For 13 crystals of space group P4_2/mnm, the band gap and lattice parameter c were calculated with PBEsol using SIESTA, and the results are collected below.

```
crystal	band gap (eV)	c (Å)
MgO	3.2	3.30
GaN	1.9	3.20
TiO2	1.8	2.95
MnF2	1.3	3.31
GeO2	0.9	2.93
InP	0.8	4.18
SnO2	0.3	3.26
CdO	0.0	3.65
VO2	0.0	2.81
CuO	0.0	3.00
TiSe2	0.0	3.52
TiS2	0.0	3.36
FeF2	0.0	2.90
```

Within these crystals, the band gap gives little guide to the lattice parameter c. Band gaps calculated with PBEsol are usually smaller than measured ones.